## Crystals of space group Pm: mean nearest-neighbour distance and band gap

None of the values in this table are measured. The mean nearest-neighbour distance and band gap of these 8 crystals of space group Pm come from rev-vdW-DF2 calculations carried out in CP2K 2026.2.

| crystal | mean nearest-neighbour distance (Å) | band gap (eV) |
|---|---|---|
| Re3WTe7S | 2.666 | 0.000 |
| HfNb3Si2Ge2 | 2.569 | 0.000 |
| NbW3Se7S | 2.560 | 0.000 |
| ZrHfTaSi | 2.691 | 0.000 |
| Pb4Te2SeS | 3.037 | 0.549 |
| Mo4TeSe3S4 | 2.478 | 0.746 |
| W3MoSe4S4 | 2.461 | 0.791 |
| WSiO5 | 1.738 | 2.748 |

As a rule, the crystals with a larger mean nearest-neighbour distance have a smaller band gap, though the rule is not strict. A counterexample is Pb4Te2SeS, which has a larger mean nearest-neighbour distance than HfNb3Si2Ge2 (3.037 Å against 2.569 Å) and still a band gap that is larger (0.549 eV against 0.000 eV).